Formation energy, density and band gap of crystals that contain rubidium

The table lists the formation energy, density and band gap of 15 crystals that contain rubidium. All values were calculated with LDA in GPAW.

| crystal | formation energy (eV/atom) | density (g/cm³) | band gap (eV) |
|---|---|---|---|
| RbLaS2 (R-3m) | -2.01 | 4.166 | 2.384 |
| RbLuSe2 (R-3m) | -1.72 | 6.369 | 1.575 |
| RbLuCd6 (C2/m) | 0.05 | 7.909 | 0.000 |
| RbYAl8 (C2/m) | -0.09 | 3.124 | 0.000 |
| RbLaSe2 (R-3m) | -1.80 | 4.988 | 2.063 |
| RbNaPb2F6 (P4/mmm) | -2.47 | 5.587 | 2.469 |
| RbLuS2 (R-3m) | -1.98 | 5.542 | 1.871 |
| RbInCuN2 (P-4m2) | 0.31 | 5.237 | 0.000 |
| RbMg4As2P (P4/mmm) | -0.67 | 3.170 | 1.090 |
| RbMnF3 (cubic perovskite) | -2.58 | 4.625 | 2.225 |
| Rb2SnCl6 (Fm-3m) | -1.71 | 3.603 | 2.146 |
| CsRbMgSe2 (P-4m2) | -0.87 | 4.038 | 1.347 |
| RbNiF3 (cubic perovskite) | -2.31 | 5.390 | 0.963 |
| RbMgF3 (cubic perovskite) | -3.50 | 4.381 | 7.464 |
| RbSrAu10 (P6/mmm) | -0.31 | 14.366 | 0.000 |

There is a trend in the table. Crystals with a higher formation energy tend to have a smaller band gap. Compare Rb2SnCl6 with RbNiF3. The formation energy is higher for Rb2SnCl6 (-1.71 eV/atom) than for RbNiF3 (-2.31 eV/atom). But the band gap of Rb2SnCl6 (2.146 eV) is larger than that of RbNiF3 (0.963 eV). Measured band gaps are usually larger than those calculated with LDA. Not all of these crystals may be possible to make. Calculations like these cannot tell. Some exist only on paper.